The density, bulk modulus and elastic constant C33 of crystals of space group I-4m2

The following table contains the density, bulk modulus and elastic constant C33 of 17 crystals of space group I-4m2. None of the values are measured. They were obtained from calculations with PET-OMat-S in UPET. While the other quantities were calculated, the mean atomic mass is obtained simply from the formula.

```
crystal,density (g/cm³),bulk modulus (GPa),C33 (GPa),mean atomic mass (u)
GePb3C2,8.41,58,78.02,120
Ga2InSb3,5.33,40,60.30,103
Cd5Te2S3,5.07,44,54.28,91
SrEuGe4,5.83,44,70.34,88
TaAlGa2,9.03,133,255.92,87
Ta2Nb2CN2,11.37,288,582.69,84
CaCoNiSn2,6.35,66,106.73,79
GdCoAgB2,8.82,145,253.46,69
Zn5Te2S3,4.76,56,75.94,68
Zn4BeSe5,4.95,59,85.71,67
CeFeCoP2,7.05,111,95.45,63
AlSb2P3,3.87,53,141.99,61
GaCu4AsO8,5.38,81,49.42,38
Al3AsP2,2.78,77,116.57,36
Si5Ge,2.82,83,140.04,36
Li2NiCuO4,4.80,121,169.58,25
TiSi4C5,3.31,192,340.12,22
```

The elastic constant C33 ranges from 49.42 GPa for GaCu4AsO8 to 582.69 GPa for Ta2Nb2CN2. A higher bulk modulus usually goes together with a higher elastic constant C33 in this table. A case that does not fit is that of GaCu4AsO8 and AlSb2P3. The bulk modulus is 81 GPa for GaCu4AsO8 and 53 GPa for AlSb2P3, and the elastic constant C33 is 49.42 GPa and 141.99 GPa, so the crystal with the higher bulk modulus here has the lower elastic constant C33. The 3 crystals that contain carbon have a mean elastic constant C33 of 333.61 GPa, compared with 119.69 GPa for the others.